Films with (001) faces compared by band gap, electron affinity and ionisation energy

This memo covers 6 films with (001) faces. Their band gap, electron affinity and ionisation energy come from LDA calculations run in GPAW 26.7.0 and are given in the table that follows. The structures used here were first relaxed with HSE06. The tabulated values were then calculated on those fixed structures.

```
crystal        crystal structure    film  band gap (eV)  electron affinity (eV)  ionisation energy (eV)
ZnMoO4(001)                 P2/c   9.7 Å          2.889                   5.200                   8.088
Li9BiSb2(001)               Immm  20.8 Å          0.717                   3.257                   3.974
AlSiP3(001)                 Pnma  12.1 Å          0.406                   4.878                   5.283
Bi2SO2(001)                 Pnnm   9.5 Å          0.323                   4.409                   4.732
NbGaO4(001)                 P2/c  12.4 Å          2.651                   4.505                   7.156
Ba2SrS3(001)                Immm  13.2 Å          1.882                   2.118                   4.000
```

The table shows a positive tendency between ionisation energy and electron affinity. A higher ionisation energy mostly comes with a larger electron affinity. NbGaO4(001) and AlSiP3(001) go against this tendency. The ionisation energy of NbGaO4(001) (7.156 eV) is higher than that of AlSiP3(001) (5.283 eV), yet its electron affinity (4.505 eV) is smaller than the electron affinity of AlSiP3(001) (4.878 eV). The highest ionisation energy in the table belongs to ZnMoO4(001), and the lowest ionisation energy belongs to Li9BiSb2(001). Splitting the table by whether the crystals contain oxygen gives a mean ionisation energy of 6.659 eV for those 3 crystals and 4.419 eV for the rest.